**Distance to the site's neighbours, maximum gap near the Fermi level, maximum atomic spin moment and change in volume per atom of point defects in crystals that contain oxygen**

Below are calculated distance to the site's neighbours, maximum gap near the Fermi level, maximum atomic spin moment and change in volume per atom for 12 point defects in crystals that contain oxygen. Method: r2SCAN, program: VASP 6.6.1.

| crystal | crystal structure | defect | mean distance to neighbours (Å) | max. gap near the Fermi level (eV) | max. spin moment of an atom (μB) | change in volume (%) |
|---|---|---|---|---|---|---|
| NaNO2 | Imm2 | P-doped, cell of 32 atoms | 1.5637 | 1.19 | 0.2 | 6.60 |
| CaMgC2O6 | R-3 | Al-doped, cell of 40 atoms | 1.7251 | 4.79 | 0.3 | 1.89 |
| Sc2SiGeO7 | Cm | 4.76% N | 1.7278 | 2.39 | 0.6 | 0.79 |
| TaVO5 | Pnma | W-doped, cell of 28 atoms | 1.7762 | 2.33 | 0.3 | 2.04 |
| CaMoO4 | I4_1/a | 6.25% N | 1.8379 | 1.96 | 0.5 | 0.81 |
| Ba2ZnGe2O7 | P-42_1m | Ga-doped, cell of 24 atoms | 1.8482 | 3.56 | 0.2 | 0.47 |
| Ba6Ni5O15 | R32 | Co-doped, cell of 26 atoms | 1.9091 | 0.61 | 1.7 | −0.14 |
| BPO4 | I-4 | Sn-doped, cell of 30 atoms | 1.9358 | 5.05 | 0.1 | 6.10 |
| Mg2ZnO3 | P-6m2 | 25% Cu | 2.0346 | 0.28 | 0.6 | −0.04 |
| ZrGeO4 | I4_1/a | Ta-doped, cell of 24 atoms | 2.1712 | 3.53 | 0.7 | −1.22 |
| AlGa2InO6 | R3 | Cd-doped, cell of 40 atoms | 2.2019 | 2.71 | 0.1 | 2.81 |
| Mg2Zn3O5 | Cm | 16.7% Au | 2.2497 | 1.10 | 0.4 | 2.02 |

As a rule, though with exceptions, the maximum atomic spin moment is smaller where the change in volume per atom is larger. Mg2Zn3O5 with 16.7% Au and Ga-doped Ba2ZnGe2O7 go against this. Mg2Zn3O5 with 16.7% Au has the larger change in volume per atom of the two (2.02 % against 0.47 %), yet its maximum atomic spin moment is larger: 0.4 μB against 0.2 μB.

P-doped NaNO2 and Cd-doped AlGa2InO6 are another exception: P-doped NaNO2 has the larger change in volume per atom (6.60 % against 2.81 %), yet its maximum atomic spin moment is larger (0.2 μB against 0.1 μB). The change in volume per atom runs from −1.22 % for Ta-doped ZrGeO4 up to 6.60 % for P-doped NaNO2.